## Computed density and volume per atom for a set of crystals of space group C2/c

Listed below are the density and volume per atom of 6 crystals of space group C2/c, as obtained from calculations at the PBE+D3(BJ) level with VASP 6.6.1. Unlike the other columns, the mean atomic mass is not a result of the calculations but is obtained from the formula of each crystal.

```json
[
  {"crystal": "Rb", "density (g/cm³)": 1.572, "mean atomic mass (u)": 85, "volume per atom (Å³)": 90.26},
  {"crystal": "Cs2Ga2Se5", "density (g/cm³)": 4.481, "mean atomic mass (u)": 89, "volume per atom (Å³)": 32.94},
  {"crystal": "SnSe2", "density (g/cm³)": 5.972, "mean atomic mass (u)": 92, "volume per atom (Å³)": 25.64},
  {"crystal": "Ga", "density (g/cm³)": 6.351, "mean atomic mass (u)": 70, "volume per atom (Å³)": 18.23},
  {"crystal": "F", "density (g/cm³)": 2.004, "mean atomic mass (u)": 19, "volume per atom (Å³)": 15.74},
  {"crystal": "CuO", "density (g/cm³)": 6.037, "mean atomic mass (u)": 40, "volume per atom (Å³)": 10.94}
]
```

A positive relation between volume per atom and mean atomic mass is apparent. Crystals whose volume per atom is larger generally have a higher mean atomic mass, though not in every case. One departure from the trend concerns Rb and SnSe2. With 90.26 Å³ against 25.64 Å³, Rb has the larger volume per atom, but its mean atomic mass (85 u) is lower than that of SnSe2 (92 u). Of all entries, Rb has the largest volume per atom and CuO the smallest volume per atom, at 90.26 Å³ and 10.94 Å³ respectively.